# Calculated Fermi velocities for crystals of four elements

The table below lists the Fermi velocities of 10 crystals of four elements, calculated with optB88-vdW in CP2K 2026.2. All calculations used structures previously relaxed at the PBE level. Unlike the other columns, the mean atomic mass came directly from the composition.

```
crystal   structure  mean atomic mass (u)  mean Fermi velocity (×10⁵ m/s)
HfTaSnC        Pmm2                   123                             3.2
TaNbCN         P3m1                    75                             3.5
HfMoCN         P3m1                    75                             3.8
ZrMoPBr        Pmm2                    75                             4.3
TaGeSnC        Pmm2                    96                             4.6
ZrWPBr         Pmm2                    96                             4.9
ZrRuPBr        Pmm2                    76                             5.0
GaInAsN        Pmm2                    68                             5.0
TaSnPbC        Pmm2                   130                             5.1
GaNiCuPd      F-43m                    75                             5.7
```

The highest Fermi velocity in the table belonged to GaNiCuPd, at 5.7 ×10⁵ m/s, and the lowest to HfTaSnC, at 3.2 ×10⁵ m/s. The Fermi velocity and the mean atomic mass appeared unrelated for this set. A mean Fermi velocity of 4.0 ×10⁵ m/s was found for the 5 crystals that contain carbon, compared with 5.0 ×10⁵ m/s for the remainder.